Below are 11 crystals of space group Amm2 that contain carbon with their band gap and mean nearest-neighbour distance. I computed every value in tblite at the GFN1-xTB level.

```
crystal  band gap (eV)  mean nearest-neighbour distance (Å)
SiC7               4.0                                 1.60
GeSnC14            3.5                                 1.62
GeC7               2.2                                 1.59
Si3SnC4            1.6                                 1.93
Si3PbC4            1.6                                 1.96
HfSi3C4            1.2                                 1.95
ZrSi3C4            1.2                                 1.96
TiSi3C4            1.0                                 1.93
Ge5C3              0.0                                 2.03
Ge7C               0.0                                 2.30
Si5SnC2            0.0                                 2.10
```

Most crystals with a larger band gap come out with a smaller mean nearest-neighbour distance. Si3PbC4 has a larger band gap than TiSi3C4 (1.6 eV against 1.0 eV), yet its mean nearest-neighbour distance is larger (1.96 Å against 1.93 Å).